For 13 point defects in crystals that contain scandium, the table gives the change in volume per atom and distance to the site's neighbours calculated with CHGNet 0.3.0 in the chgnet package.

```
crystal        crystal structure                                              defect  change in volume (%)  mean distance to neighbours (Å)
ScInO3                       R-3                                            12.5% Sn                  −0.4                            2.135
YScN2                     P4/mmm                           C-doped, cell of 32 atoms                   0.8                            2.393
ScInN2                      R-3m                                             6.25% C                   0.4                            2.336
Y2Sc3N5                     Immm                                               20% C                   1.9                            2.401
Sc3AlInN5                     Cm                          Hf-doped, cell of 30 atoms                   1.0                            2.217
ScNbPb2O6                   Amm2                                             8.33% N                   0.3                            2.267
ScRh3B                     Pm-3m                                              25% Ti                  −1.1                            2.859
Y3ScAl4In4N12               P3m1                           S-doped, cell of 24 atoms                   7.7                            2.568
ScZn3AlO6                    R3m                          Ga-doped, cell of 44 atoms                   0.0                            1.894
LaSc3B4O12                   R32                                              25% Ge                   5.1                            1.781
ScN                    rock salt                           V-doped, cell of 32 atoms                  −2.2                            2.140
ScGa5N6                       R3                           P-doped, cell of 24 atoms                   6.6                            2.305
YSc2InN4                    P4mm  12.5% Zr, −0.75% biaxial strain in the (001) plane                   1.0                            2.267
```

The largest change in volume per atom in the table belongs to S-doped Y3ScAl4In4N12 (7.7 %), the smallest to V-doped ScN (−2.2 %). In these data, change in volume per atom and distance to the site's neighbours do not appear to be related in any clear way.